### Computed band gap and mean nearest-neighbour distance across sheets that contain tellurium

For 9 sheets that contain tellurium, I calculated band gap and mean nearest-neighbour distance with LDA in CP2K, and the table collects them.

```
crystal               form  band gap (eV)  mean nearest-neighbour distance (Å)
ScGa2Sb3Te9   single layer          0.000                                2.841
GePbTeC           2 layers          0.000                                2.241
ScAsTeSe2     single layer          1.242                                2.690
Bi3SbTe4Se2   single layer          0.750                                2.915
GeSn3Te3Se4S  single layer          0.000                                2.642
BiAsTe2Se     single layer          0.537                                2.825
TiTeSe            2 layers          0.000                                2.582
LaTe3             2 layers          0.000                                3.162
ZrTe5             2 layers          0.000                                2.889
```

For GePbTeC the mean nearest-neighbour distance is 2.241 Å, the smallest in the set, whereas LaTe3 reaches 3.162 Å, the largest. In this table, mean nearest-neighbour distance and band gap don't appear to be related in any clear way.